Films that contain tellurium: computed ionisation energy, electron affinity and band gap

Below you find the ionisation energy, electron affinity and band gap for 7 films that contain tellurium. The numbers are calculated values. We used HSE06 in VASP 6.6.1. The geometry of each crystal was relaxed earlier, using PBEsol.

```
crystal            crystal structure   film  ionisation energy (eV)  electron affinity (eV)  band gap (eV)
MgCdTeS(11-20)                   R3m  6.5 Å                     6.3                     3.4          2.851
ZnCdTe2(11-20)                  P3m1  8.8 Å                     5.9                     3.2          2.684
Cd2HgTe2Se(11-20)               P3m1  4.5 Å                     5.8                     3.3          2.452
CdTe(110)                zinc blende  7.0 Å                     5.7                     3.4          2.329
Mg3Te2S(11-20)                 P-3m1  6.0 Å                     4.9                     4.2          0.680
Ge3SnTe4(010)                     Cm  8.4 Å                     4.8                     3.9          0.842
Ge2SnTe2Se(010)                   Cm  8.3 Å                     4.7                     4.0          0.685
```

Crystals with a larger electron affinity tend to have a smaller band gap. Take MgCdTeS(11-20) and Cd2HgTe2Se(11-20). The electron affinity of MgCdTeS(11-20) is larger, 3.4 eV against 3.3 eV. But its band gap is larger, 2.851 eV against 2.452 eV. Of all crystals here, Mg3Te2S(11-20) has the largest electron affinity: 4.2 eV. ZnCdTe2(11-20) has the smallest electron affinity: 3.2 eV. The 4 crystals that contain cadmium have a mean electron affinity of 3.3 eV. For the others the mean is 4.0 eV.